### Films with (11-20) faces: band gap and electron affinity

This table covers 13 films with (11-20) faces. Its columns hold the band gap and electron affinity, which we obtain from PBEsol calculations in CP2K 2026.2. The structures come from an earlier relaxation with PBE.

| crystal | crystal structure | film | band gap (eV) | electron affinity (eV) |
|---|---|---|---|---|
| La2AgIrSb2(11-20) | R3m | 9.5 Å | 0.24 | 3.446 |
| In3SbAsN(11-20) | P3m1 | 6.3 Å | 0.27 | 4.563 |
| Al2TeC(11-20) | R3m | 11.0 Å | 0.55 | 4.031 |
| ZnGeN2(11-20) | R3m | 6.4 Å | 0.70 | 4.971 |
| ScAlGaN3(11-20) | P3m1 | 7.6 Å | 0.84 | 3.360 |
| AlIn4Sb3N2(11-20) | R3m | 4.1 Å | 1.04 | 3.941 |
| CdHgTeS(11-20) | P3m1 | 6.7 Å | 1.31 | 4.104 |
| AlIn4P5(11-20) | R3m | 8.3 Å | 1.41 | 4.104 |
| Ge3Sn(11-20) | R3m | 4.2 Å, H-capped | 1.52 | 3.402 |
| MgPbSeS(11-20) | R3m | 8.1 Å | 1.81 | 3.343 |
| LiCuHBr(11-20) | R3m | 5.6 Å | 2.28 | 2.875 |
| LaLuO3(11-20) | P3m1 | 5.6 Å | 2.62 | 1.382 |
| AlN(11-20) | wurtzite | 7.8 Å | 2.63 | 3.151 |

Of all entries, ZnGeN2(11-20) shows the largest electron affinity (4.971 eV), while LaLuO3(11-20) shows the smallest electron affinity (1.382 eV). On the whole, the crystals with the larger band gap have the smaller electron affinity. The tendency fails for CdHgTeS(11-20) against La2AgIrSb2(11-20): the band gap of CdHgTeS(11-20) is larger (1.31 eV versus 0.24 eV), and still its electron affinity is larger (4.104 eV versus 3.446 eV). On average, the electron affinity is 4.203 eV for the 3 crystals that contain indium and 3.406 eV for the others.